**Calculated band gap, volume per atom and maximum zone-centre phonon frequency without LO shift for crystals of three elements**

Calculations with r2SCAN+D3(BJ), run in the unnamed code, gave the band gap, volume per atom and maximum zone-centre phonon frequency without LO shift of 7 crystals of three elements, which are listed in the table. The mean atomic mass in the table was not a result of the calculations but followed from the formula of each crystal.

\begin{tabular}{lrrrr}
\hline
crystal & band gap (eV) & volume per atom (Å³) & mean atomic mass (u) & max. phonon at Γ, no LO shift (cm⁻¹) \\
\hline
Sn4TeS7 (P3m1) & 1.1 & 24.5 & 69 & 329.2 \\
HfSiO4 (I4\_1/amd) & 6.0 & 10.7 & 45 & 1034.9 \\
Sr2SiO4 (I4/mmm) & 4.7 & 11.9 & 38 & 631.9 \\
Ca2SiO4 (I4/mmm) & 4.9 & 10.4 & 25 & 760.1 \\
FeC5O5 (C2/c) & 3.9 & 15.0 & 18 & 2160.3 \\
H2C3S2 (P2\_1/c) & 1.4 & 13.5 & 15 & 3225.0 \\
H4C8N (P-1) & 1.5 & 10.1 & 9 & 3206.3 \\
\hline
\end{tabular}

A higher maximum zone-centre phonon frequency without LO shift tended to go with a lower mean atomic mass in this set. Against this tendency, HfSiO4 had a higher maximum zone-centre phonon frequency without LO shift than Sr2SiO4 (1034.9 cm⁻¹ against 631.9 cm⁻¹) but a mean atomic mass that was higher (45 u against 38 u).